The table gives the ionisation energy and band gap calculated for 10 films that contain sulfur. The calculations were performed with Quantum ESPRESSO 7.5 at the PBE level. The atomic positions and cell parameters had been optimized with PBEsol before these calculations were performed.

```
crystal          crystal structure                     film  ionisation energy (eV)  band gap (eV)
CdS(001)                 rock salt                    5.4 Å                     5.3            0.9
RbLiS(100)                  P4/nmm                   13.1 Å                     3.8            2.3
BaSnS2(010)                      –  12 Å, Ba at the surface                     3.7            1.8
VBS4(100)                      I-4                    5.0 Å                     5.9            0.5
InTlS2(11-20)                 R-3m                    7.7 Å                     5.5            1.1
Mg2SeS(11-20)                 R-3m                    7.5 Å                     5.1            1.6
TiSnS4(110)                      –    8 Å, S at the surface                     6.1            0.6
ZnS(110)               zinc blende                    3.8 Å                     6.0            2.9
PbSnS2(110)                 P4/mmm                    8.7 Å                     3.7            0.2
ZnCdHgS3(11-20)               P3m1                    8.0 Å                     5.9            1.5
```

The largest band gap in the table is found for ZnS(110) (2.9 eV), and the smallest for PbSnS2(110) (0.2 eV). Within this set, the band gap and the ionisation energy appear to be unrelated.